This table holds calculated values of the density of states near the Fermi level, net spin moment per atom and degree of spin polarisation near the Fermi level for 10 crystals of four elements. The calculations were done in VASP 6.6.1 at the PBEsol level.

```
crystal     structure  DOS within 0.2 eV of the Fermi level (states/eV per atom)  net moment per atom (μB)  degree of spin polarisation (%)
VPbB2O6           R-3                                                      0.470                     0.100                              100
MnCoCu5Pd        Pmm2                                                      0.620                     0.639                               32
ZnFeCuMo         P4mm                                                      0.608                     0.594                               35
Mn2Ni4HgSi       R-3m                                                      0.627                     0.975                               16
MoPbSeO3         Amm2                                                      0.219                     0.025                               13
Mn2Ni4AuSi       R-3m                                                      0.700                     0.982                               27
La2VMnS6        Fm-3m                                                      0.643                     0.510                               58
Ca2ScMnBi4      P-4m2                                                      0.634                     0.475                               58
MnNi5PdPt        Pmmm                                                      1.499                     0.834                               40
BaY2FeO6          R-3                                                      0.494                     0.200                              100
```

Crystals with a higher density of states near the Fermi level mostly have a larger net spin moment per atom as well, although this is a tendency rather than a strict rule. Compare La2VMnS6 with MnCoCu5Pd. Although the density of states near the Fermi level of La2VMnS6 (0.643 states/eV per atom) is higher than that of MnCoCu5Pd (0.620 states/eV per atom), the net spin moment per atom of La2VMnS6 (0.510 μB) is smaller than that of MnCoCu5Pd (0.639 μB). A similar case involves Ca2ScMnBi4 and ZnFeCuMo. Comparing the two, Ca2ScMnBi4 has the higher density of states near the Fermi level at 0.634 states/eV per atom, whereas ZnFeCuMo has 0.608 states/eV per atom. Even so, the net spin moment per atom of Ca2ScMnBi4 is smaller than that of ZnFeCuMo, 0.475 μB against 0.594 μB.